Crystals of space group Fmmm that contain selenium: lattice parameter a, band gap, lattice parameter b and formation energy

I calculated the lattice parameter a, band gap, lattice parameter b and formation energy of 9 crystals of space group Fmmm that contain selenium with r2SCAN in VASP, and the table below lists the results. Some of these crystals exist only on paper, and nothing in these calculations tells me whether they can be made.

```
crystal,a (Å),band gap (eV),b (Å),formation energy (eV/atom)
Mg2SeS,7.536,2.740,10.6625,-1.56
Cs2Pt3Se4,6.683,1.505,11.4365,-0.84
Rb2Pt3Se4,6.603,1.255,11.3660,-0.80
Cs2Pd2PtSe4,6.524,1.241,11.3759,-0.87
Cs2Pd3Se4,6.559,1.229,11.1669,-0.87
Cs2PdPt2Se4,6.733,0.994,11.1724,-0.86
In2TeSe,7.049,0.196,11.8780,-0.46
TeSe3,5.638,0.000,11.4867,0.20
GaInTeSe,6.585,0.000,11.7569,-0.46
```

The lattice parameter b and the formation energy tend to rise together in this table, although a few rows break the pattern. One exception is Cs2Pd2PtSe4: its lattice parameter b is larger than that of Cs2PdPt2Se4 (11.3759 Å against 11.1724 Å), yet its formation energy is lower (−0.87 eV/atom against −0.86 eV/atom). I get the smallest lattice parameter b for Mg2SeS (10.6625 Å) and the largest lattice parameter b for In2TeSe (11.8780 Å). Mean lattice parameter b: 11.7072 Å over the 3 crystals that contain tellurium, 11.1967 Å over all others.